## Films with (11-20) faces: calculated ionisation energy and minimum direct gap

Below are the ionisation energy and minimum direct gap for 17 films with (11-20) faces. All values come from HSE06 calculations that I ran in the unnamed code. Structural relaxation was done separately, with PBEsol, before the calculations reported here.

| crystal | crystal structure | film | ionisation energy (eV) | minimum direct gap (eV) |
|---|---|---|---|---|
| ScAl2InN4(11-20) | P3m1 | 5.0 Å | 5.313 | 2.30 |
| Sc2O3(11-20) | P-3m1 | 10.1 Å | 5.734 | 4.38 |
| SrCdSnH2(11-20) | P3m1 | 11.9 Å | 4.462 | 1.06 |
| K2ZnCdBi2(11-20) | P-6m2 | 7.2 Å | 4.062 | 0.77 |
| La2MgHfSO5(11-20) | – | 11 Å, S at the surface | 7.708 | 4.23 |
| GaIn3N4(11-20) | R3m | 5.2 Å | 5.696 | 1.43 |
| Si2Ge(11-20) | P3m1 | 3.9 Å, H-capped | 5.469 | 2.85 |
| MgZn4Se4S(11-20) | R3m | 6.0 Å | 6.374 | 3.21 |
| B2PN(11-20) | P3m1 | 5.8 Å | 5.778 | 1.83 |
| GaAgBrN(11-20) | R3m | 5.0 Å | 6.153 | 1.81 |
| MgPbO3(11-20) | R3c | 10.8 Å | 7.965 | 2.07 |
| Al2GaSb3(11-20) | P3m1 | 8.7 Å | 5.147 | 1.65 |
| HfSiC2(11-20) | – | 10 Å, Hf at the surface | 4.029 | 1.68 |
| Cd2H2BrClO2(11-20) | P3m1 | 3.7 Å | 8.348 | 4.81 |
| ZnHgTeSe(11-20) | R3m | 6.5 Å | 5.747 | 1.80 |
| Hg2TeSe(11-20) | P3m1 | 8.9 Å | 5.650 | 1.43 |
| ZnHgSeS(11-20) | P3m1 | 6.1 Å | 6.334 | 2.51 |

I see a tendency for the ionisation energy to follow the minimum direct gap: where the minimum direct gap is larger, the ionisation energy is mostly higher too. One exception is Sc2O3(11-20): its minimum direct gap is larger than that of MgPbO3(11-20) (4.38 eV against 2.07 eV), yet its ionisation energy is lower (5.734 eV against 7.965 eV). Crystals that contain oxygen (4 of them) average 7.439 eV in ionisation energy, while the remaining ones average 5.401 eV.